All entries in the table come from PW91 calculations in SIESTA 5.4.2 and give the electron affinity, minimum direct gap and ionisation energy of 9 films that contain arsenic. Lattice parameters and atomic positions were fixed at the values from a PBE relaxation.

```json
[
  {"crystal": "Hf3As2S3(10-10)", "crystal structure": "P-62m", "film": "6.2 Å", "electron affinity (eV)": 3.2, "minimum direct gap (eV)": 0.34, "ionisation energy (eV)": 3.40},
  {"crystal": "InAs(110)", "crystal structure": "zinc blende", "film": "15.3 Å", "electron affinity (eV)": 4.3, "minimum direct gap (eV)": 0.46, "ionisation energy (eV)": 4.79},
  {"crystal": "Al5Ga5In5Sb6As9(010)", "crystal structure": "–", "film": "10 Å, Sb at the surface", "electron affinity (eV)": 3.9, "minimum direct gap (eV)": 0.55, "ionisation energy (eV)": 4.28},
  {"crystal": "Al2BAs3(11-20)", "crystal structure": "P3m1", "film": "7.7 Å", "electron affinity (eV)": 4.2, "minimum direct gap (eV)": 0.98, "ionisation energy (eV)": 5.12},
  {"crystal": "TiTl2As2S6(10-10)", "crystal structure": "P-3", "film": "11.4 Å", "electron affinity (eV)": 3.9, "minimum direct gap (eV)": 0.99, "ionisation energy (eV)": 4.88},
  {"crystal": "AlGaInAs3(010)", "crystal structure": "–", "film": "10 Å, As at the surface", "electron affinity (eV)": 4.0, "minimum direct gap (eV)": 1.05, "ionisation energy (eV)": 4.91},
  {"crystal": "AlInSbAs(11-20)", "crystal structure": "R3m", "film": "4.4 Å", "electron affinity (eV)": 3.5, "minimum direct gap (eV)": 1.59, "ionisation energy (eV)": 5.10},
  {"crystal": "Al3GaInAs5(11-20)", "crystal structure": "R3m", "film": "4.1 Å", "electron affinity (eV)": 3.5, "minimum direct gap (eV)": 2.03, "ionisation energy (eV)": 5.41},
  {"crystal": "AlGaAsN(11-20)", "crystal structure": "P3m1", "film": "3.6 Å", "electron affinity (eV)": 3.1, "minimum direct gap (eV)": 2.32, "ionisation energy (eV)": 5.38}
]
```

The minimum direct gap is usually larger where the ionisation energy is higher. Al2BAs3(11-20) runs against this trend: its ionisation energy is higher than that of AlGaInAs3(010) (5.12 eV against 4.91 eV), yet its minimum direct gap is smaller (0.98 eV against 1.05 eV). Of all entries, AlGaAsN(11-20) has the largest minimum direct gap, at 2.32 eV, and Hf3As2S3(10-10) the smallest minimum direct gap, at 0.34 eV. Grouping the crystals by whether they contain aluminium gives a mean minimum direct gap of 1.42 eV for the 6 that do and 0.60 eV for the others.